# Comparing films with (110) faces by electron affinity, band gap and ionisation energy

Using GPAW 26.7.0 and PBE+D3, we calculated the electron affinity, band gap and ionisation energy for 6 films with (110) faces, and the table shows the results. The atomic positions and cell shapes come from an earlier relaxation with LDA.

| crystal | crystal structure | film | electron affinity (eV) | band gap (eV) | ionisation energy (eV) |
|---|---|---|---|---|---|
| BP(110) | – | 8 Å, P at the surface | 5.2 | 0.46 | 5.636 |
| LiSi2N3(110) | Cmc2_1 | 4.6 Å | 1.9 | 3.30 | 5.224 |
| B5As2P3(110) | – | 8 Å, As at the surface | 4.8 | 0.37 | 5.176 |
| InP(110) | zinc blende | 6.2 Å | 4.6 | 0.56 | 5.113 |
| B5P3N2(110) | – | 8 Å, N at the surface | 4.5 | 0.48 | 5.013 |
| InAs(110) | zinc blende | 10.7 Å | 4.1 | 0.73 | 4.823 |

- There is a clear tendency here for a larger band gap to come with a smaller electron affinity.
- BP(110) and B5As2P3(110) go against this trend. BP(110) has the larger band gap (0.46 eV against 0.37 eV), yet its electron affinity is larger, at 5.2 eV against 4.8 eV.
- Split the table in two. The 3 crystals that contain boron average 4.8 eV in electron affinity, the others 3.5 eV.
- BP(110) has the largest electron affinity in the table, at 5.2 eV, and LiSi2N3(110) the smallest, at 1.9 eV.